# Formation energy, mean nearest-neighbour distance and density in crystals that contain titanium, computed values

The table lists 11 crystals that contain titanium. For each one it gives the formation energy, mean nearest-neighbour distance and density. All values were calculated with WC in SIESTA 5.4.2.

| crystal | formation energy (eV/atom) | mean nearest-neighbour distance (Å) | density (g/cm³) |
|---|---|---|---|
| TiTa3C4 (Pmmm) | -0.8405 | 2.197 | 12.3 |
| Hf2TiC3 (I4/mmm) | -0.9864 | 2.215 | 10.5 |
| HfTiPb2O6 (R3m) | -2.5910 | 2.093 | 9.3 |
| TiVPb2O6 (P4/mmm) | -2.2700 | 2.099 | 8.5 |
| Ti3Hg (Pm-3n) | -0.2640 | 2.644 | 8.4 |
| Zr2TiPb3O9 (Cmmm) | -2.5350 | 2.123 | 8.1 |
| Sr2ZrTiO6 (I4/m) | -3.4632 | 2.102 | 5.3 |
| Y2HfTiO7 (C2/m) | -3.6366 | 1.950 | 5.1 |
| Ti3AlN (Pm-3m) | -1.1288 | 2.219 | 4.5 |
| ZrHfTi2S8 (P2) | -1.4634 | 2.386 | 4.3 |
| TiO2 (P3_221) | -3.0792 | 1.809 | 2.3 |

The mean nearest-neighbour distance is largest for Ti3Hg (2.644 Å) and smallest for TiO2 (1.809 Å). Crystals with a larger mean nearest-neighbour distance tend to have a higher formation energy as well. The trend is not strict. For ZrHfTi2S8 the mean nearest-neighbour distance is 2.386 Å, for TiTa3C4 it is 2.197 Å. So ZrHfTi2S8 has the larger mean nearest-neighbour distance. But the formation energy of ZrHfTi2S8 (-1.4634 eV/atom) is lower than that of TiTa3C4 (-0.8405 eV/atom).